VASP 6.6.1 was used to compute the minimum direct gap and effective electron mass of 12 crystals of space group Cm that contain oxygen with LAK. The table collects the results. A separate method, r2SCAN, was used earlier to relax the crystal structures.

| crystal | minimum direct gap (eV) | electron mass (mₑ) |
|---|---|---|
| Mg3Sc2Al3InO12 | 4.70 | 0.44 |
| Zr2TiGeO8 | 4.12 | 1.63 |
| ZrSi2Ge4SnO16 | 3.17 | 0.36 |
| Sc2Al3InCd3O12 | 2.57 | 0.44 |
| La4SeS3O4 | 2.45 | 0.61 |
| AlGaIn2O6 | 2.42 | 0.26 |
| BaSrSb2O6 | 2.26 | 0.32 |
| MgZn3O4 | 2.03 | 0.26 |
| CaZn3O4 | 1.96 | 0.26 |
| Mg2Zn5CdO8 | 1.52 | 0.26 |
| Zn3CdO4 | 0.97 | 0.17 |
| MgHg7O8 | 0.52 | 0.42 |

Crystals with a larger effective electron mass mostly have a larger minimum direct gap as well. The rule is not strict, though. MgHg7O8 and AlGaIn2O6 go against the trend. The effective electron mass is 0.42 mₑ for MgHg7O8 and 0.26 mₑ for AlGaIn2O6. But the minimum direct gap is 0.52 eV for MgHg7O8 and 2.42 eV for AlGaIn2O6, so it is smaller for MgHg7O8.